The table lists band gap and density for 21 crystals of space group I-4m2 that contain oxygen, calculated with PBE in VASP.

| crystal | band gap (eV) | density (g/cm³) |
|---|---|---|
| GeO2 | 3.5 | 3.262 |
| LuTaSi2O8 | 3.4 | 6.785 |
| Hf2SiSnO8 | 3.3 | 7.183 |
| Zr2TiSnO8 | 3.3 | 5.051 |
| LaScAs2O8 | 3.3 | 4.627 |
| YTi2TaO8 | 2.7 | 5.390 |
| YNbSi2O8 | 2.6 | 4.476 |
| ZrTiSiSnO8 | 2.4 | 4.834 |
| TaAlO4 | 2.3 | 6.394 |
| Ti2SiSnO8 | 2.2 | 4.614 |
| LaAgSO | 0.3 | 5.961 |
| Cs2INO8 | 0.0 | 3.406 |
| HfNbSi2O8 | 0.0 | 5.781 |
| HfNbO4 | 0.0 | 6.733 |
| WGeO4 | 0.0 | 6.193 |
| TiNbO4 | 0.0 | 4.507 |
| YAgSO | 0.0 | 5.550 |
| LuAgSO | 0.0 | 7.837 |
| MnO | 0.0 | 4.629 |
| Li2CrFeO4 | 0.0 | 4.325 |
| NiO | 0.0 | 5.624 |

The highest density in the table belongs to LuAgSO, at 7.837 g/cm³. At the other end is GeO2, with 3.262 g/cm³. For these crystals, the band gap and the density show no evident connection. Averaged over the 3 crystals that contain hafnium, the density is 6.566 g/cm³, against 5.192 g/cm³ for the rest.